## The formation energy, bulk modulus and maximum zone-centre phonon frequency without LO shift of crystals of space group I4mm from calculation

I calculated the formation energy, bulk modulus and maximum zone-centre phonon frequency without LO shift of 16 crystals of space group I4mm with r2SCAN, using the unnamed code, and collect the results in the table below.

```
crystal   formation energy (eV/atom)  bulk modulus (GPa)  max. phonon at Γ, no LO shift (cm⁻¹)
MoSiGe                        -0.257              195.51                                366.10
ScIrSi3                       -0.662              138.99                                459.11
Ti2NbC2N                      -1.229              287.93                                655.91
TiAlAg                        -0.216              118.87                                311.55
LaGa3Rh                       -0.772               92.50                                229.21
SrCuGe3                       -0.343               71.33                                219.24
TiWGe                         -0.214              194.32                                291.50
Ca4BiSbO                      -1.796               46.98                                326.43
WSiGe                         -0.063              209.96                                373.64
Ca4BiAsO                      -1.841               51.24                                362.41
HfTi2C2N                      -1.337              260.22                                692.01
LaAl3Hg                       -0.453               77.36                                343.15
TiAlRu                        -0.677              173.31                                390.75
SrAuGe3                       -0.412               73.75                                219.60
TiAlIr                        -0.803              179.33                                379.11
Ti2VC2N                       -1.191              289.83                                677.73
```

The bulk modulus and the maximum zone-centre phonon frequency without LO shift broadly go together in this table. A higher bulk modulus usually comes with a higher maximum zone-centre phonon frequency without LO shift. The trend breaks down for MoSiGe relative to ScIrSi3. Its bulk modulus is higher, at 195.51 GPa against 138.99 GPa, but its maximum zone-centre phonon frequency without LO shift is lower, at 366.10 cm⁻¹ against 459.11 cm⁻¹. Splitting the table, the 3 crystals that contain carbon average 675.22 cm⁻¹ in maximum zone-centre phonon frequency without LO shift, while the others average 328.60 cm⁻¹.